**Table of mean nearest-neighbour distance and density of states near the Fermi level for films with (001) faces that contain nitrogen**

The table lists the mean nearest-neighbour distance and density of states near the Fermi level of 9 films with (001) faces that contain nitrogen, calculated with PBE in CP2K 2026.2.

| crystal | crystal structure | film | mean nearest-neighbour distance (Å) | DOS within 0.2 eV of the Fermi level (states/eV per atom) |
|---|---|---|---|---|
| Zr3CN2(001) | I4/mmm | 13.8 Å | 2.269 | 0.269 |
| Zr2HfCN2(001) | Immm | 9.8 Å | 2.226 | 0.358 |
| ScN(001) | rock salt | 13.4 Å | 2.213 | 0.014 |
| HfN(001) | rock salt | 9.1 Å | 2.190 | 0.436 |
| TaNb2CN2(001) | Immm | 14.0 Å | 2.154 | 0.484 |
| HfTi2N3(001) | Immm | 13.7 Å | 2.119 | 0.394 |
| Ti2NbCN2(001) | Immm | 4.6 Å | 2.104 | 0.446 |
| TiN(001) | rock salt | 4.2 Å | 2.056 | 0.533 |
| Ti2N(001) | rutile | 7.5 Å | 2.009 | 0.929 |

Of the crystals listed, Zr3CN2(001) has the largest mean nearest-neighbour distance, at 2.269 Å, and Ti2N(001) the smallest, at 2.009 Å. As a rule, the mean nearest-neighbour distance is smaller where the density of states near the Fermi level is higher, with some exceptions. One exception is Zr3CN2(001). It has a higher density of states near the Fermi level than ScN(001), 0.269 states/eV per atom against 0.014 states/eV per atom, but a larger mean nearest-neighbour distance, 2.269 Å against 2.213 Å.